Below are the minimum direct gap and electron affinity of 8 films that contain mercury. All values come from calculations with rSCAN in VASP. Structures used here come from an earlier relaxation with PBEsol.

```
crystal,crystal structure,film,minimum direct gap (eV),electron affinity (eV)
CaHgF4(100),Cmmm,10.9 Å,2.471,5.98
HgS(11-20),wurtzite,8.3 Å,1.227,4.75
ZnHgSeS(11-20),P3m1,10.1 Å,1.386,4.54
CdHgS2(11-20),–,"8 Å, S at the surface",1.708,4.50
ZnCd2Hg2S5(100),Imm2,8.1 Å,1.519,4.48
Cd2HgSeS2(11-20),P3m1,8.4 Å,1.560,4.45
CdHgSeS(11-20),–,"8 Å, Se at the surface",1.651,4.39
Hg3Te2Se(100),I-4m2,4.5 Å,1.233,4.03
```

At 2.471 eV, the minimum direct gap of CaHgF4(100) is the largest in the set. That of HgS(11-20), 1.227 eV, is the smallest. For these crystals, knowing the minimum direct gap says little about the electron affinity.